# Results for films with (11-20) faces that contain oxygen: ionisation energy, mean nearest-neighbour distance, electron affinity and minimum direct gap

Calculations with PBEsol in Quantum ESPRESSO give the ionisation energy, mean nearest-neighbour distance, electron affinity and minimum direct gap of 9 films with (11-20) faces that contain oxygen. The table collects the results.

| crystal | crystal structure | film | ionisation energy (eV) | mean nearest-neighbour distance (Å) | electron affinity (eV) | minimum direct gap (eV) |
|---|---|---|---|---|---|---|
| NaScO2(11-20) | R-3m | 7.9 Å | 4.46 | 2.1115 | 1.516 | 2.94 |
| La2ScAlO6(11-20) | R-3 | 11.1 Å | 5.98 | 2.0010 | 2.200 | 3.89 |
| YAlO3(11-20) | R-3c | 7.9 Å | 6.50 | 1.9301 | 2.512 | 3.99 |
| Al2O3(11-20) | R3m | 10.6 Å | 6.75 | 1.8104 | 3.379 | 3.48 |
| TaAgO3(11-20) | R-3c | 5.5 Å | 5.64 | 1.9508 | 3.439 | 2.47 |
| GaBiO3(11-20) | R3c | 8.3 Å | 6.47 | 1.9329 | 4.164 | 2.30 |
| NaNbO3(11-20) | R3c | 8.2 Å | 7.15 | 1.9461 | 4.312 | 2.91 |
| ZnCdO2(11-20) | R3m | 10.1 Å | 5.72 | 1.9773 | 5.060 | 0.67 |
| ZnGeO3(11-20) | R3c | 7.5 Å | 6.91 | 1.8403 | 5.682 | 1.22 |

At the top of the range lies ZnGeO3(11-20), with an electron affinity of 5.682 eV. At the bottom lies NaScO2(11-20), with 1.516 eV. The electron affinity and the minimum direct gap tend to move in opposite directions. Where the electron affinity is larger, the minimum direct gap is mostly smaller.

Not every pair follows this. YAlO3(11-20) has an electron affinity of 2.512 eV, and NaScO2(11-20) one of 1.516 eV. The minimum direct gap of YAlO3(11-20) is larger, however, at 3.99 eV compared with 2.94 eV. On average, the electron affinity is 2.697 eV for the 3 crystals that contain aluminium, and 4.029 eV for the rest.